Maximum atomic spin moment, maximum gap near the Fermi level and substitution energy: point defects in crystals that contain gallium

We calculated the maximum atomic spin moment, maximum gap near the Fermi level and substitution energy of 12 point defects in crystals that contain gallium with PBE, using VASP. The table collects the results.

```
crystal    crystal structure                                                                defect  max. spin moment of an atom (μB)  max. gap near the Fermi level (eV)  substitution energy (eV)
GaN                 wurtzite  Mn-doped, +4.5% biaxial strain in the (0001) plane, cell of 36 atoms                              3.54                               0.540                      1.41
GaAlN2                  C222   Pb-doped, −0.5% biaxial strain in the (110) plane, cell of 32 atoms                              0.13                               1.501                      6.34
Ga3InN4                P-43m                                            Eu-doped, cell of 32 atoms                              6.05                               0.549                     −0.46
AlGaCu2O4              P-3m1                                            Hg-doped, cell of 32 atoms                              0.22                               0.473                      1.90
GaF3                    R-3c                                            Cd-doped, cell of 32 atoms                              0.15                               4.082                      4.75
Mg3AlGaO6                R3m                                             N-doped, cell of 44 atoms                              0.51                               1.748                      4.30
ScGaO3                   R-3                                            Zn-doped, cell of 40 atoms                              0.08                               3.870                      6.99
GaS                        –                                     Fe-doped, sheet, cell of 36 atoms                              3.46                               0.797                      1.94
Al3GaInN5                R3m                                            Hg-doped, cell of 40 atoms                              0.22                               0.702                      2.92
AlGaAg2O4              P-3m1                                            Zn-doped, cell of 32 atoms                              0.07                               0.841                      5.18
Al2GaInO6                 Cm                                            Zn-doped, cell of 30 atoms                              0.13                               2.372                      5.49
ScGa2InO6                 R3                                            Cd-doped, cell of 40 atoms                              0.10                               2.362                      2.95
```

- Crystals with a higher substitution energy mostly have a smaller maximum atomic spin moment.
- Compare Pb-doped GaAlN2 and Zn-doped AlGaAg2O4. The substitution energy of Pb-doped GaAlN2 is higher, 6.34 eV against 5.18 eV, but its maximum atomic spin moment is larger: 0.13 μB against 0.07 μB.
- The maximum atomic spin moment ranges from 0.07 μB for Zn-doped AlGaAg2O4 up to 6.05 μB for Eu-doped Ga3InN4.

Neutral defects only, with atoms exchanged with the pure elements.